**Computed Poisson's ratio and transverse speed of sound of crystals that contain nickel**

Calculations with SevenNet-0 in SevenNet 0.13.0 give the Poisson's ratio and transverse speed of sound of 12 crystals that contain nickel. The table collects the results.

```
crystal      structure  Poisson's ratio  transverse speed of sound (km/s)
NiAu2Pd3Sn2       Pmm2           0.4706                             0.812
NiPdSn2          P-3m1           0.4231                             1.415
Ti2CoNi2Si4       P3m1           0.4519                             1.711
MnInNi2       P4_2/mmc           0.4052                             1.761
Ni3PtSi2Ge2         Pm           0.3980                             1.922
Ni3IrSi3Ge          Pm           0.3982                             2.090
Al3NiAg           P3m1           0.3922                             2.231
Al2NiRh         P4/mmm           0.4089                             2.233
MnCoNi5Au         Pmmm           0.3676                             2.247
LiNi6P4          P-6m2           0.4041                             2.404
MnCo2Ni           Pmm2           0.3272                             2.463
FeCo3Ni3Pd       P-4m2           0.3714                             2.480
```

An inverse trend is visible. Crystals with a higher transverse speed of sound mostly show a lower Poisson's ratio. Al2NiRh is an exception. Its transverse speed of sound is higher than that of Ni3PtSi2Ge2 (2.233 km/s against 1.922 km/s). Yet its Poisson's ratio, 0.4089, is higher than that of Ni3PtSi2Ge2, 0.3980. LiNi6P4 and Al3NiAg also run against the tendency. With 2.404 km/s, the transverse speed of sound of LiNi6P4 is higher than the 2.231 km/s of Al3NiAg. The Poisson's ratio of LiNi6P4, at 0.4041, is higher than that of Al3NiAg, at 0.3922.